### Table of distance to the site's neighbours, change in volume per atom and density of states near the Fermi level for point defects in crystals that contain palladium

The following table holds calculated distance to the site's neighbours, change in volume per atom and density of states near the Fermi level for 14 point defects in crystals that contain palladium. We run all calculations with PBEsol in the unnamed code.

```
crystal      crystal structure                                           defect  mean distance to neighbours (Å)  change in volume (%)  DOS within 0.4 eV of the Fermi level (states/eV per atom)
PdPtSiGe                    Pm                       Au-doped, cell of 32 atoms                             2.73                  0.76                                                       0.29
Pd                         fcc                                         12.5% Re                             2.73                 -0.65                                                       1.31
In7Pd3                   Im-3m                       Ni-doped, cell of 40 atoms                             2.71                 -0.76                                                       0.23
Ti2Pd                   I4/mmm                                         5.56% Pt                             2.71                 -0.01                                                       0.76
FePd3               Cu3Au type                                         12.5% Ni                             2.70                 -0.40                                                       1.06
PdPtSi2                 P2_1/m  6.25% Ge, −3% biaxial strain in the (010) plane                             2.63                  0.50                                                       0.23
Co3PdSi4                    R3                                         6.25% Ga                             2.63                  0.61                                                       0.33
Ni3PdSi4                    Pm                                         8.33% Zn                             2.58                  1.55                                                       0.31
Co9Pd5                    P3m1                                          3.7% Fe                             2.56                  0.06                                                       1.00
Fe3Ni5PdPt3               Pmmm                                           10% Cu                             2.56                  0.38                                                       0.96
AlPd                     P2_13                       Si-doped, cell of 32 atoms                             2.55                 -0.38                                                       0.21
V2AuPdS4                 P-3m1                       Sn-doped, cell of 32 atoms                             2.50                  5.70                                                       0.44
LaPd2Sb2                P4/nmm                                         6.25% Ge                             2.49                 -0.84                                                       0.42
NiPdGe                  P4/nmm                       Si-doped, cell of 24 atoms                             2.43                 -0.78                                                       0.22
```

Sorting by change in volume per atom does not bring the distance to the site's neighbours values into any clear order. Of all crystals in the table, Sn-doped V2AuPdS4 has the largest change in volume per atom (5.70 %) and LaPd2Sb2 with 6.25% Ge the smallest (-0.84 %).